Using SevenNet at the SevenNet-0 level, we have calculated the substitution energy, change in volume per atom and distance to the site's neighbours of 8 lithium-doped crystals. The results are collected in the table below.

```
crystal   crystal structure                      defect  substitution energy (eV)  change in volume (%)  mean distance to neighbours (Å)
GdPd2P2              I4/mmm  Li-doped, cell of 25 atoms                    -0.324                -0.605                            2.508
MgZnO2                   Pm  Li-doped, cell of 24 atoms                    -0.499                -1.827                            2.171
ZnHgC2O6                R-3  Li-doped, cell of 40 atoms                    -2.705                -2.091                            2.305
InCuSe2               I-42d  Li-doped, cell of 40 atoms                    -0.569                -1.524                            2.500
Cu3Ge              P6_3/mmc  Li-doped, cell of 24 atoms                    -0.559                 0.162                            2.628
SiGe            zinc blende  Li-doped, cell of 54 atoms                     0.815                 0.512                            2.467
ZnAl2O4              spinel  Li-doped, cell of 28 atoms                     0.419                -0.130                            1.977
Ag                      fcc  Li-doped, cell of 27 atoms                    -0.634                -0.719                            2.919
```

Of the crystals considered, Li-doped SiGe has the highest substitution energy, at 0.815 eV, whereas Li-doped ZnHgC2O6 has the lowest, at -2.705 eV. A larger change in volume per atom is, for the most part, accompanied by a higher substitution energy. Comparing Li-doped Cu3Ge with Li-doped GdPd2P2 illustrates a departure from the trend. With a change in volume per atom of 0.162 % against -0.605 %, Li-doped Cu3Ge might be expected to follow the pattern, yet its substitution energy of -0.559 eV is lower than the -0.324 eV found for Li-doped GdPd2P2.

Defect energies are given for neutral defects, taking the pure elements as the reservoirs for exchanged atoms.